# Calculated density, minimum optical phonon frequency and maximum zone-centre phonon frequency without LO shift of crystals that contain fluorine

What follows is a table of 9 crystals that contain fluorine with their density, minimum optical phonon frequency and maximum zone-centre phonon frequency without LO shift, each value calculated with vdW-DF2 in SIESTA 5.4.2.

\begin{tabular}{lrrrr}
\hline
crystal & structure & density (g/cm³) & min. optical phonon at Γ (cm⁻¹) & max. phonon at Γ, no LO shift (cm⁻¹) \\
\hline
ScF3 & ReO3 type & 2.45 & 143.34 & 460.9 \\
YF3 & ReO3 type & 2.80 & 109.81 & 430.2 \\
CaClF & P4/nmm & 2.85 & 130.28 & 332.0 \\
RbKCa2F6 & Fm-3m & 2.87 & -84.04 & 470.1 \\
RbKMg2F6 & Fm-3m & 3.38 & 100.71 & 456.0 \\
InF3 & ReO3 type & 3.69 & 88.32 & 470.9 \\
SrClF & P4/nmm & 3.70 & 102.32 & 305.5 \\
RbKCd2F6 & Fm-3m & 4.17 & -96.12 & 483.3 \\
BaClF & P4/nmm & 4.25 & 80.20 & 283.2 \\
\hline
\end{tabular}

BaClF comes out with the highest density in the table (4.25 g/cm³), and ScF3 with the lowest density (2.45 g/cm³). The minimum optical phonon frequency tends to move opposite to the density, in the sense that crystals whose density is higher mostly have a lower minimum optical phonon frequency. An example that does not follow the pattern is SrClF, whose density of 3.70 g/cm³ exceeds the 2.87 g/cm³ of RbKCa2F6, while the minimum optical phonon frequency of SrClF (102.32 cm⁻¹) is higher than that of RbKCa2F6 (−84.04 cm⁻¹). CaClF and RbKCa2F6 have nearly the same density, 2.85 g/cm³ and 2.87 g/cm³, yet their minimum optical phonon frequencies differ clearly, at 130.28 cm⁻¹ and −84.04 cm⁻¹. With each step down the group for the one element that changes, the density increases, as the series CaClF 2.85 g/cm³, SrClF 3.70 g/cm³, BaClF 4.25 g/cm³ shows. When you go through the phonon frequencies in the table, keep in mind that a negative number marks an imaginary mode, which means this form of the structure is not stable.